For 19 crystals of three elements, we calculated effective electron mass and band gap with GLLB-SC, using GPAW 26.7.0. The results are given in the following table. Structural relaxation had been done separately, with PBE, prior to the calculations reported here. Note on the table: the mean atomic mass follows from the formula and is not an output of the calculations.

<table>
<tr><th>crystal</th><th>electron mass (mₑ)</th><th>band gap (eV)</th><th>mean atomic mass (u)</th></tr>
<tr><td>ZnCd2Se3 (I-4m2)</td><td>0.096</td><td>1.42</td><td>88</td></tr>
<tr><td>GaAlN2 (P-6m2)</td><td>0.221</td><td>2.85</td><td>31</td></tr>
<tr><td>ZnSiN2 (R3m)</td><td>0.250</td><td>1.73</td><td>30</td></tr>
<tr><td>Si2PbN4 (Cc)</td><td>0.257</td><td>1.72</td><td>46</td></tr>
<tr><td>Al2GaN3 (P6_3mc)</td><td>0.272</td><td>4.80</td><td>28</td></tr>
<tr><td>Si5Ge6Sn (P-4m2)</td><td>0.297</td><td>0.59</td><td>58</td></tr>
<tr><td>Mg3Al2N4 (C2/c)</td><td>0.300</td><td>4.78</td><td>20</td></tr>
<tr><td>Al7GaN8 (P3m1)</td><td>0.341</td><td>5.30</td><td>23</td></tr>
<tr><td>NaInO2 (R-3m)</td><td>0.373</td><td>4.22</td><td>42</td></tr>
<tr><td>MgGeO3 (C2/m)</td><td>0.416</td><td>5.32</td><td>29</td></tr>
<tr><td>GePbI4 (C2/m)</td><td>0.509</td><td>2.19</td><td>131</td></tr>
<tr><td>TiGeO4 (Pmmm)</td><td>0.518</td><td>3.19</td><td>31</td></tr>
<tr><td>Si2GeO6 (C2)</td><td>0.596</td><td>7.86</td><td>25</td></tr>
<tr><td>MgZnF4 (Cmmm)</td><td>0.604</td><td>8.70</td><td>28</td></tr>
<tr><td>MgZnF4 (P-42_1m)</td><td>0.626</td><td>8.43</td><td>28</td></tr>
<tr><td>Na2CO3 (C2/m)</td><td>0.674</td><td>8.09</td><td>18</td></tr>
<tr><td>NbCuO3 (R-3c)</td><td>0.768</td><td>1.89</td><td>41</td></tr>
<tr><td>MgCu2O4 (I4_1/a)</td><td>1.842</td><td>1.21</td><td>31</td></tr>
<tr><td>NaTaO3 (R-3)</td><td>2.867</td><td>7.37</td><td>50</td></tr>
</table>

There is a general tendency for the band gap to be smaller in crystals whose mean atomic mass is higher. An exception is found in NaTaO3 and ZnSiN2. The mean atomic mass is 50 u for NaTaO3 and 30 u for ZnSiN2, so NaTaO3 has the higher mean atomic mass, while its band gap, 7.37 eV, is larger than that of ZnSiN2, 1.73 eV. The same kind of deviation is seen between GePbI4 and MgCu2O4. The mean atomic mass of GePbI4 is higher than that of MgCu2O4 (131 u and 31 u), and yet the band gap of GePbI4 is larger, at 2.19 eV against 1.21 eV.